# Table of volume per atom and density for crystals of space group R3m that contain arsenic

Here we give the volume per atom and density of 10 crystals of space group R3m that contain arsenic. The values come from PET-MAD-S 1.6 calculations in UPET 0.3.1. The mean atomic mass needs no calculation. The formula fixes it.

```
crystal         volume per atom (Å³)  density (g/cm³)  mean atomic mass (u)
Li4CuAgAs2                      14.3             5.07                 43.63
Ga4As2PN                        19.1             5.14                 59.21
InBAs2                          20.5             5.58                 68.87
Al2InBAs4                       21.9             4.54                 59.91
Al4GaAs5                        22.9             4.01                 55.23
Al2Ga2InAs5                     23.9             4.73                 68.28
HgPtAs2                         24.5             9.26                136.38
AlGaIn2As3P                     25.0             4.84                 72.76
Al3Ga2Sb2As3                    25.3             4.51                 68.87
Al3GaIn4Sb4As4                  28.8             5.03                 87.29
```

Of all crystals here, Al3GaIn4Sb4As4 has the largest volume per atom. Its value is 28.8 Å³. The smallest volume per atom belongs to Li4CuAgAs2, with 14.3 Å³. Crystals with a larger volume per atom mostly have a higher mean atomic mass as well. There are exceptions.

Among the departures from this tendency is Al4GaAs5. Its volume per atom of 22.9 Å³ exceeds the 20.5 Å³ of InBAs2, whereas its mean atomic mass (55.23 u) is lower than the 68.87 u found for InBAs2. The mean volume per atom is 24.6 Å³ for the 6 crystals that contain aluminium, and 19.6 Å³ for the rest.